The table below holds mean nearest-neighbour distance and maximum zone-centre phonon frequency without LO shift for 7 crystals that contain nitrogen. All values were calculated with vdW-DF-cx using VASP.

```
crystal          mean nearest-neighbour distance (Å)  max. phonon at Γ, no LO shift (cm⁻¹)
ZrN (rock salt)                                2.283                                   502
TaN (WC type)                                  2.223                                   557
NbN (WC type)                                  2.221                                   552
MoN (WC type)                                  2.171                                   510
InN (wurtzite)                                 2.163                                   557
VN (WC type)                                   2.047                                   608
BN (P6_3/mmc)                                  1.451                                  1348
```

Where the mean nearest-neighbour distance is larger, the maximum zone-centre phonon frequency without LO shift is mostly lower. TaN vs MoN: the mean nearest-neighbour distance of TaN is larger (2.223 Å vs 2.171 Å), its maximum zone-centre phonon frequency without LO shift higher (557 cm⁻¹ vs 510 cm⁻¹). Contrary to the trend.

BN has the highest maximum zone-centre phonon frequency without LO shift in the table, 1348 cm⁻¹. ZrN has the lowest, 502 cm⁻¹. Replacing one element down its group does not move the maximum zone-centre phonon frequency without LO shift consistently: VN 608 cm⁻¹, NbN 552 cm⁻¹, TaN 557 cm⁻¹.